The following data cover 18 films that contain cobalt. For each crystal they give the surface energy and mean nearest-neighbour distance, calculated with MEAM in LAMMPS.

```
crystal,crystal structure,film,surface energy (J/m²),mean nearest-neighbour distance (Å)
FeCo(110),CsCl type,6.0 Å,2.49,2.45
Fe2Co(100),Fmmm,4.3 Å,2.39,2.42
Co2Pd(10-10),P6_3/mmc,3.6 Å,2.24,2.46
Co4Pd3(100),C2/m,15.6 Å,2.20,2.56
CoPt(11-20),R-3m,4.1 Å,2.20,2.52
Fe3Co2Ni(100),Cmmm,3.8 Å,2.15,2.43
MnFe2Co(010),Imm2,6.0 Å,2.12,2.43
FeCo4(001),Immm,18.9 Å,2.06,2.45
Fe2CoNi(110),P4/mmm,8.2 Å,2.02,2.43
CoNi(110),P4/mmm,5.2 Å,2.00,2.44
FeCoNi(100),C2/m,6.0 Å,1.84,2.46
AlCo(001),P2_13,11.4 Å,1.69,2.34
MnCo2Ni(110),Pmm2,8.2 Å,1.65,2.45
CoNi3(0001),P6_3/mmc,4.0 Å,1.59,2.41
CoCu(10-10),NiAs type,4.3 Å,1.55,2.44
Al2Co(11-20),P-3m1,4.1 Å,1.47,2.41
CoCu2(0001),P-3m1,12.7 Å,1.24,2.52
Al6Co(001),C2/m,6.3 Å,0.99,2.62
```

FeCo(110) shows the highest surface energy in the table, with 2.49 J/m². Al6Co(001) lies at the other end, with 0.99 J/m². Knowing the surface energy of a crystal in this table says little about its mean nearest-neighbour distance. Averaged over the 3 crystals that contain aluminium, the surface energy is 1.38 J/m². For the rest of the table the mean is 1.98 J/m².